Calculations with PW91 in SIESTA gave the elastic constant C12 and band gap listed here. The table holds 8 crystals of three elements.

```json
[
  {"crystal": "KMgBi", "structure": "P4/nmm", "C12 (GPa)": 7, "band gap (eV)": 0.4},
  {"crystal": "KBiTe2", "structure": "R-3m", "C12 (GPa)": 16, "band gap (eV)": 1.1},
  {"crystal": "KAgCl2", "structure": "P-3m1", "C12 (GPa)": 24, "band gap (eV)": 2.8},
  {"crystal": "Li2MgPb", "structure": "P6_3/mmc", "C12 (GPa)": 25, "band gap (eV)": 0.0},
  {"crystal": "GaAlSb2", "structure": "P3m1", "C12 (GPa)": 30, "band gap (eV)": 0.2},
  {"crystal": "CsHgF3", "structure": "cubic perovskite", "C12 (GPa)": 34, "band gap (eV)": 1.1},
  {"crystal": "Cd2SeS", "structure": "P4/mmm", "C12 (GPa)": 53, "band gap (eV)": 0.0},
  {"crystal": "AlInO3", "structure": "R-3c", "C12 (GPa)": 175, "band gap (eV)": 1.9}
]
```

The highest elastic constant C12 in the table belongs to AlInO3. The lowest belongs to KMgBi. Knowing the band gap of a crystal here does not help to guess its elastic constant C12.

Keep in mind that PW91 usually gives band gaps smaller than the measured values.